For 9 crystals that contain niobium, the table gives the density and volume per atom. These are calculated values, obtained with PET-MAD-S 1.6 in UPET. The mean atomic mass column is derived from the formula and is not a computed property.

```
crystal   structure  density (g/cm³)  mean atomic mass (u)  volume per atom (Å³)
NbW3Mo2        Amm2           14.296                 139.4                16.190
HfNbN2         R-3m           11.054                  74.9                11.245
TaNbC2          P-6           10.085                  74.5                12.261
NbNi3          Pmmn            9.256                  67.2                12.064
NbWSi4       P2_1/m            7.753                  64.8                13.889
NbTe4        P4/mcc            6.595                 120.7                30.381
NbAsP            Cm            6.386                  66.3                17.230
Ti2NbWO8         Cm            5.563                  41.7                12.450
Na2Nb3S6        R32            3.972                  47.0                19.651
```

- The density spans a range from 3.972 g/cm³ for Na2Nb3S6 up to 14.296 g/cm³ for NbW3Mo2, which mark the lowest and highest values in the set.
- There is a general tendency for a higher mean atomic mass to go with a higher density. Do not expect it to hold for every pair.
- There are exceptions, NbTe4 among them. Its mean atomic mass (120.7 u) is higher than that of TaNbC2 (74.5 u), while its density (6.595 g/cm³) is lower than that of TaNbC2 (10.085 g/cm³).
- Why is NbTe4 less dense than TaNbC2 despite its heavier atoms? Its atoms occupy more space, 30.381 Å³ compared with 12.261 Å³, and density is just mean atomic mass over volume per atom.